### Table of density and mean nearest-neighbour distance for crystals of space group P6/mmm

Calculations with SCAN in VASP were carried out for 11 crystals of space group P6/mmm, and the resulting density and mean nearest-neighbour distance are tabulated below. Unlike the other values, the mean atomic mass is obtained from the formula alone.

```
crystal   density (g/cm³)  mean nearest-neighbour distance (Å)  mean atomic mass (u)
ScB2                3.690                                 2.05                  22.2
TiB2                4.525                                 1.95                  23.2
WSe3                5.491                                 2.45                 105.2
ZrB2                6.101                                 2.07                  37.6
WO3                 6.436                                 1.90                  58.0
SrGa2Ag3            7.449                                 2.81                  91.8
MoB2                7.472                                 1.96                  39.2
HfB2               11.375                                 2.03                  66.7
TaB2               12.403                                 1.99                  67.5
SrGa2Pt3           12.661                                 2.66                 135.4
Ta                 16.788                                 2.68                 180.9
```

The mean atomic mass mostly increases along with the density. This does not hold for MoB2 and WSe3. The density of MoB2 is higher, 7.472 g/cm³ against 5.491 g/cm³, while its mean atomic mass is lower, 39.2 u against 105.2 u. The atoms of WSe3 occupy more volume than those of MoB2 (31.809 Å³ against 8.709 Å³). This is why WSe3 is the less dense crystal, even though its atoms are heavier. A further exception is found for HfB2 and SrGa2Ag3: the density of HfB2 is higher (11.375 g/cm³ against 7.449 g/cm³), yet its mean atomic mass is lower than that of SrGa2Ag3 (66.7 u against 91.8 u). For SrGa2Ag3, heavier atoms are combined with a lower density than for HfB2. The explanation lies in the volume per atom, which is 20.459 Å³ for SrGa2Ag3 and only 9.738 Å³ for HfB2. The density rises steadily in the series TiB2 4.525 g/cm³, ZrB2 6.101 g/cm³, HfB2 11.375 g/cm³, in which a single element is replaced by the next one down its group. Among the crystals listed, the density is highest for Ta at 16.788 g/cm³ and lowest for ScB2 at 3.690 g/cm³.